The table lists the mean nearest-neighbour distance and density of states near the Fermi level of 8 sheets that contain selenium, calculated with optB88-vdW in SIESTA.

```
crystal            form  mean nearest-neighbour distance (Å)  DOS within 0.2 eV of the Fermi level (states/eV per atom)
TiSeS      single layer                                2.479                                                        0.2
TiSe2          2 layers                                2.585                                                        0.3
TiSnSe4        2 layers                                2.633                                                        0.3
CdSiTe2Se      2 layers                                2.819                                                        0.4
Cu2TeSe    single layer                                2.512                                                        0.6
TaSe2      single layer                                2.628                                                        0.6
Pd2TeSe    single layer                                2.586                                                        0.8
Ni2TeSe    single layer                                2.413                                                        1.0
```

We found no systematic connection between the density of states near the Fermi level and the mean nearest-neighbour distance here. The extremes of the density of states near the Fermi level were 1.0 states/eV per atom for Ni2TeSe and 0.2 states/eV per atom for TiSeS.